Crystals that contain tin and their calculated longitudinal speed of sound and elastic constant C13

The table gives the longitudinal speed of sound and elastic constant C13 calculated for 11 crystals that contain tin. The calculations were performed with MACE at the MACE-MPA-0 level.

| crystal | structure | longitudinal speed of sound (km/s) | C13 (GPa) |
|---|---|---|---|
| SrNb2SnO6 | P4/mmm | 6.53 | 119 |
| LiLaSn2O6 | P4/mmm | 6.47 | 96 |
| SiGeSn2O8 | I-4 | 6.43 | 132 |
| SnSbO4 | I-4m2 | 5.42 | 101 |
| InCuGeSnO6 | R3 | 5.36 | 74 |
| BaSrTaSnO6 | P4/mmm | 5.13 | 41 |
| NbSnC2 | P-4m2 | 4.59 | 70 |
| CaSnSe2 | R-3m | 4.18 | 37 |
| GdPtSn2 | P4/mmm | 3.37 | 66 |
| ZnCdSn2Sb4 | I-4 | 3.27 | 37 |
| SrAu2SnO4 | P-3m1 | 3.24 | 48 |

Of all entries, SrNb2SnO6 shows the highest longitudinal speed of sound (6.53 km/s) and SrAu2SnO4 the lowest (3.24 km/s). A higher elastic constant C13 is generally accompanied by a higher longitudinal speed of sound, although the trend is not strict. An exception is found for SrAu2SnO4 and CaSnSe2. The elastic constant C13 of SrAu2SnO4 is higher (48 GPa against 37 GPa), yet its longitudinal speed of sound is lower (3.24 km/s against 4.18 km/s). Another deviation is observed for GdPtSn2, whose elastic constant C13 is higher than that of BaSrTaSnO6 (66 GPa versus 41 GPa). Nevertheless, the longitudinal speed of sound obtained for GdPtSn2, 3.37 km/s, is lower than the 5.13 km/s found for BaSrTaSnO6.